For 10 crystals of space group Cm that contain selenium, the following table gives the band gaps. These values come from calculations with HSE06@PBE, carried out in GPAW. Before these calculations, the crystal structures had been relaxed with a different method, namely LDA. The mean atomic mass requires no calculation of the crystal at all, since it follows from the formula.

| crystal | mean atomic mass (u) | band gap (eV) |
|---|---|---|
| Zn3SeS2 | 56.5 | 3.04 |
| GaInSe3 | 84.3 | 0.92 |
| Cs2Zn2Sb2SeS5 | 73.3 | 1.50 |
| Al4Cd2Se5S3 | 58.8 | 2.61 |
| Zn4CdTe3Se2 | 91.5 | 1.01 |
| Be6Te5Se | 64.3 | 2.53 |
| Bi5SbTe5Se4 | 141.4 | 0.27 |
| Cd2HgSeS2 | 94.8 | 1.28 |
| Bi3SbTe5Se | 146.6 | 0.34 |
| Cs2Hg2Sb2SeS5 | 95.8 | 1.84 |

As a tendency, the crystals whose mean atomic mass is higher show a smaller band gap, even if a few do not fit. Cs2Hg2Sb2SeS5 and GaInSe3 run against this tendency. Cs2Hg2Sb2SeS5 has the higher mean atomic mass (95.8 u against 84.3 u), while its band gap of 1.84 eV is larger than the 0.92 eV of GaInSe3. A mean band gap of 2.05 eV is found for the 5 crystals that contain sulfur, against 1.01 eV for all the rest. Zn3SeS2 stands out with a band gap of 3.04 eV, the largest in the table, while the band gap of Bi5SbTe5Se4, at 0.27 eV, is the smallest.